### Zirconium-doped crystals: distance to the site's neighbours, change in volume per atom and density of states near the Fermi level

The table lists distance to the site's neighbours, change in volume per atom and density of states near the Fermi level for 9 zirconium-doped crystals, calculated with r2SCAN+rVV10 in the unnamed plane-wave code.

\begin{tabular}{lrrrrr}
\hline
crystal & crystal structure & defect & mean distance to neighbours (Å) & change in volume (\%) & DOS within 0.4 eV of the Fermi level (states/eV per atom) \\
\hline
CoPtO2 & R-3m & Zr-doped, cell of 28 atoms & 2.0620 & 2.335 & 0.28 \\
Sc4InN3 & P6\_3/mmc & Zr-doped, cell of 48 atoms & 2.1785 & 0.144 & 0.25 \\
Ti3AlC2 & P6\_3/mmc & Zr-doped, cell of 48 atoms & 2.1946 & 1.112 & 0.30 \\
Ta5NbN6 & Cm & Zr-doped, cell of 24 atoms & 2.2179 & 1.185 & 0.09 \\
Ti7TaC4 & R3m & Zr-doped, cell of 48 atoms & 2.2433 & 0.959 & 0.51 \\
FeNi3 & Cu3Au type & Zr-doped, cell of 32 atoms & 2.5744 & 2.570 & 0.57 \\
V7Co & Im-3m & Zr-doped, cell of 32 atoms & 2.6347 & 1.952 & 1.24 \\
Nb2Ni & I4/mcm & Zr-doped, cell of 24 atoms & 3.0128 & 0.938 & 0.99 \\
CaAl2Ni3 & P6/mmm & Zr-doped, cell of 36 atoms & 3.0707 & -1.425 & 0.46 \\
\hline
\end{tabular}

Of all entries, Zr-doped CaAl2Ni3 has the largest distance to the site's neighbours, 3.0707 Å, and Zr-doped CoPtO2 the smallest distance to the site's neighbours, 2.0620 Å. The table shows a tendency for the distance to the site's neighbours to be larger in crystals whose density of states near the Fermi level is higher. Against the trend, Zr-doped CoPtO2, although its density of states near the Fermi level (0.28 states/eV per atom) is higher than that of Zr-doped Ta5NbN6 (0.09 states/eV per atom), has a distance to the site's neighbours of 2.0620 Å, which is smaller than the 2.2179 Å of Zr-doped Ta5NbN6. Averaged over the 3 crystals that contain nickel, the distance to the site's neighbours is 2.8860 Å. Over the others it is 2.2552 Å.